**Maximum zone-centre phonon frequency without LO shift and transverse speed of sound of crystals that contain cobalt**

All 19 crystals that contain cobalt in the table were run with PBE in VASP, and the columns give maximum zone-centre phonon frequency without LO shift and transverse speed of sound.

| crystal | structure | max. phonon at Γ, no LO shift (cm⁻¹) | transverse speed of sound (km/s) |
|---|---|---|---|
| TiCo2Hg | Heusler | 218.6 | 2.08 |
| Co2Ag | CdI2 type | 277.7 | 2.59 |
| TiTaCo2 | P4/mmm | 271.4 | 2.60 |
| MnCoPd2 | Pmmm | 218.8 | 2.67 |
| CoPdSi | half-Heusler | 360.1 | 2.77 |
| Co3Ag | Cu3Au type | 243.7 | 2.89 |
| TiCo2Sn | Heusler | 218.4 | 3.05 |
| Co2Ir | CdI2 type | 280.7 | 3.06 |
| FeCo4 | I4/mmm | 284.3 | 3.12 |
| FeCo3 | Cu3Au type | 290.3 | 3.16 |
| TiVMnCo | P4mm | 353.4 | 3.38 |
| TaMnAlCo | F-43m | 325.0 | 3.47 |
| Co2RhRu | P4/mmm | 247.4 | 3.52 |
| TiTaAl5Co | P4/mmm | 364.0 | 3.70 |
| Al3Co | Cu3Au type | 393.6 | 3.74 |
| CoH | rock salt | 680.4 | 3.80 |
| LiCo3C | Pm-3m | 642.4 | 3.83 |
| CoNiB2 | Amm2 | 747.4 | 4.23 |
| VCoSi | half-Heusler | 358.3 | 4.27 |

For TiCo2Sn the maximum zone-centre phonon frequency without LO shift is 218.4 cm⁻¹, the lowest in the set, whereas CoNiB2 reaches 747.4 cm⁻¹, the highest. Crystals with a higher maximum zone-centre phonon frequency without LO shift mostly have a higher transverse speed of sound as well, though not in every case. CoPdSi goes against this: its maximum zone-centre phonon frequency without LO shift is higher than that of Co2RhRu (360.1 cm⁻¹ against 247.4 cm⁻¹), yet its transverse speed of sound is lower, 2.77 km/s against 3.52 km/s. Take TiVMnCo and VCoSi: almost equal in maximum zone-centre phonon frequency without LO shift, at 353.4 cm⁻¹ and 358.3 cm⁻¹, but clearly apart in transverse speed of sound, at 3.38 km/s and 4.27 km/s.